### Crystals that contain phosphorus: formation energy and density of states near the Fermi level

In the following table I have gathered the formation energy and density of states near the Fermi level of 8 crystals that contain phosphorus, which were obtained from r2SCAN calculations carried out in the unnamed plane-wave code.

| crystal | structure | formation energy (eV/atom) | DOS within 0.2 eV of the Fermi level (states/eV per atom) |
|---|---|---|---|
| AlGa3PN3 | P3m1 | -0.62 | 0.043 |
| InP2BrO4 | P4/mmm | -1.01 | 0.086 |
| Cs2HgPBr6 | P4/mmm | -1.15 | 0.118 |
| AlGaAsP3 | P3m1 | -0.20 | 0.170 |
| GaNi5P | P4/mmm | -0.45 | 0.174 |
| AlInP2 | R-3m | -0.22 | 0.424 |
| GaAlP2 | P4/mmm | -0.19 | 0.462 |
| Ni2PBr | P-6m2 | -0.24 | 0.897 |

The density of states near the Fermi level ranges from 0.043 states/eV per atom for AlGa3PN3, which has the lowest density of states near the Fermi level, up to 0.897 states/eV per atom for Ni2PBr, which has the highest density of states near the Fermi level. Crystals with a higher formation energy tend to have a higher density of states near the Fermi level as well, although this is a general tendency and not a strict rule. AlGa3PN3 does not follow this trend, however: its formation energy is higher than that of Cs2HgPBr6 (-0.62 eV/atom against -1.15 eV/atom), yet its density of states near the Fermi level, 0.043 states/eV per atom, is lower than the 0.118 states/eV per atom of Cs2HgPBr6.